We calculated the net spin moment per atom, degree of spin polarisation near the Fermi level and density of states near the Fermi level of 13 crystals that contain platinum with LDA in SIESTA, and the results are listed below. The mean atomic mass is not a result of the calculations. It follows directly from the formula.

```
crystal      structure  mean atomic mass (u)  net moment per atom (μB)  degree of spin polarisation (%)  DOS within 0.2 eV of the Fermi level (states/eV per atom)
FeCo2Pt           P2/m                    92                      1.54                               45                                                       0.99
FeNiPt2           P2/m                   126                      1.05                               59                                                       0.96
FePt3       Cu3Au type                   160                      1.04                               39                                                       1.21
Co4NiCu2Pt        P2/m                    77                      0.87                               65                                                       1.20
FeNiPt2Si2        R-3m                    93                      0.52                               38                                                       0.57
NiPt              R-3m                   127                      0.49                               60                                                       1.53
Ni2PdPt            R3m                   105                      0.47                               61                                                       1.60
CoNiPt2Si2        R-3m                    94                      0.29                               55                                                       0.78
Co3Pt2Re3        P-6m2                   141                      0.26                               23                                                       1.04
VPtTe4            P2/m                   126                      0.26                               53                                                       0.66
VPt2Te6           C2/m                   134                      0.20                               55                                                       0.63
VPt2Te2Se4        C2/m                   112                      0.17                               63                                                       0.58
Mn6NiPt         P4/mmm                    73                      0.15                                7                                                       1.36
```

The net spin moment per atom ranges from 0.15 μB for Mn6NiPt up to 1.54 μB for FeCo2Pt. For these crystals, the net spin moment per atom and the density of states near the Fermi level appear to vary independently of each other.